### Defect formation energy, maximum gap near the Fermi level and outward shift of the neighbours of point defects in crystals that contain silicon from calculation

Calculations with r2SCAN in VASP 6.6.1 provided the defect formation energy, maximum gap near the Fermi level and outward shift of the neighbours of the 9 point defects in crystals that contain silicon listed here.

```
crystal    crystal structure                                      defect  defect formation energy (eV)  max. gap near the Fermi level (eV)  mean outward shift of neighbours (Å)
Si6GeC5                 P31m   C vacancy (site 1 of 2), cell of 35 atoms                          4.51                                 0.5                                -0.060
SiGe5N8                   Pm   N vacancy (site 5 of 8), cell of 27 atoms                          3.00                                 0.6                                -0.112
HfSi5N8                  I-4  N vacancy (next to 2 Si), cell of 27 atoms                          3.34                                 1.1                                -0.032
Si2GeN4               P2_1/m                Ge vacancy, cell of 27 atoms                          9.20                                 2.4                                 0.081
Hf2SiSnO8               Cmm2   O vacancy (site 2 of 4), cell of 23 atoms                          5.19                                 3.0                                -0.108
Si5GeN8                   Cc  Si vacancy (site 3 of 5), cell of 27 atoms                         11.77                                 3.1                                 0.363
SiGeSn2O8                 C2   O vacancy (site 1 of 4), cell of 23 atoms                          3.67                                 3.3                                -0.059
MgSiO3                   R3c         Si-on-Mg antisite, cell of 40 atoms                          6.69                                 3.5                                 0.057
ZrSiO4                I4_1/a         Si-on-Zr antisite, cell of 24 atoms                          6.83                                 3.8                                -0.054
```

Among these crystals, the outward shift of the neighbours is largest for the Si vacancy in Si5GeN8, at 0.363 Å, and smallest for the N vacancy in SiGe5N8, at -0.112 Å. Crystals with a higher defect formation energy mostly have a larger outward shift of the neighbours as well. The O vacancy in Hf2SiSnO8 and the N vacancy in HfSi5N8 run against this tendency. The defect formation energy is 5.19 eV for the O vacancy in Hf2SiSnO8 and 3.34 eV for the N vacancy in HfSi5N8, but the outward shift of the neighbours of the O vacancy in Hf2SiSnO8, -0.108 Å, is smaller than that of the N vacancy in HfSi5N8, -0.032 Å.

The defects carry no charge, and the pure elements serve as the reservoir for exchanged atoms in the energies.